# Survey of crystals of two elements with respect to maximum zone-centre phonon frequency without LO shift, Poisson's ratio, longitudinal speed of sound and Debye temperature

Listed below are 12 crystals of two elements together with their maximum zone-centre phonon frequency without LO shift, Poisson's ratio, longitudinal speed of sound and Debye temperature. Each value is the result of a MACE-MPA-0 calculation performed in MACE.

| crystal | max. phonon at Γ, no LO shift (cm⁻¹) | Poisson's ratio | longitudinal speed of sound (km/s) | elastic Debye temperature (K) |
|---|---|---|---|---|
| Ni2O3 (R-3c) | 482 | 0.352 | 7.1 | 545 |
| Re3P (I-42m) | 453 | 0.377 | 5.4 | 333 |
| CdO (zinc blende) | 309 | 0.406 | 4.3 | 221 |
| AlFe (CsCl type) | 294 | 0.234 | 6.6 | 569 |
| Ni7Pd (P2/m) | 288 | 0.310 | 5.9 | 459 |
| Fe3Ni5 (Pm) | 271 | 0.314 | 5.8 | 446 |
| Co3Se4 (Fd-3m) | 251 | 0.334 | 4.7 | 304 |
| CaGa5 (F-43m) | 208 | 0.413 | 3.1 | 147 |
| Cu2Ru (Immm) | 201 | 0.366 | 5.2 | 344 |
| CoW7 (Cmmm) | 184 | 0.336 | 5.0 | 335 |
| ZrOs (CsCl type) | 165 | 0.309 | 5.3 | 357 |
| CuSn4 (Ccce) | 136 | 0.409 | 2.9 | 132 |

The highest longitudinal speed of sound in the table belongs to Ni2O3 (7.1 km/s), the lowest to CuSn4 (2.9 km/s). As a rule, the crystals whose Debye temperature is higher are also those whose longitudinal speed of sound is higher. The tendency is not without exceptions. The tendency does not hold for Cu2Ru and Re3P: with 344 K the Debye temperature of Cu2Ru is higher than the 333 K of Re3P, while the longitudinal speed of sound of Cu2Ru, 5.2 km/s, is lower than that of Re3P, 5.4 km/s.